Here we turn to 12 crystals that contain sulfur, whose shear modulus, elastic constant C44, elastic constant C11 and bulk modulus were calculated with PBE+D3. All calculations were made in CP2K 2026.2, and the table below sets out the results.

```
crystal            shear modulus (GPa)  C44 (GPa)  C11 (GPa)  bulk modulus (GPa)
AuSbSeS (R3m)                     5.68       0.95      46.73                45.6
Ag2S (Pn-3m)                      0.79       1.17      52.81                52.2
Hg3TeSeS (P3m1)                  10.22       8.21      65.23                46.4
GaInS3 (R3c)                     17.70       9.62     125.96                76.2
Sn4SeS7 (P3m1)                   20.97       9.77     118.26                32.9
Cd3TeSeS (P3m1)                  12.39      10.41      68.61                48.1
Cd2Hg2SeS3 (P3m1)                13.69      11.42      74.05                53.9
CdZnS2 (P3m1)                    22.61      19.21      94.04                65.8
BiSb3S6 (R3m)                    22.33      19.53      94.79                33.0
CdS (zinc blende)                16.65      25.41      71.66                59.9
ZnIn2S4 (I-4)                    21.20      29.96      56.20                40.8
Sb2Te2S (R3m)                    23.02      29.99      81.28                38.5
```

Of all the crystals in the table, Sb2Te2S has the highest elastic constant C44, 29.99 GPa, and AuSbSeS the lowest, 0.95 GPa. The elastic constant C44 tends to follow the shear modulus. Crystals whose shear modulus is higher mostly show a higher elastic constant C44, though not in every case. One departure from the rule is found in GaInS3, whose shear modulus of 17.70 GPa is higher than the 12.39 GPa of Cd3TeSeS, while its elastic constant C44 of 9.62 GPa is lower than the 10.41 GPa of Cd3TeSeS. The 5 crystals that contain selenium have a mean elastic constant C44 of 8.15 GPa, the others one of 19.27 GPa. Compare Sn4SeS7 and ZnIn2S4, whose shear modulus values, 20.97 GPa and 21.20 GPa, nearly coincide. The elastic constant C44 is 9.77 GPa for Sn4SeS7 and 29.96 GPa for ZnIn2S4, a clear difference.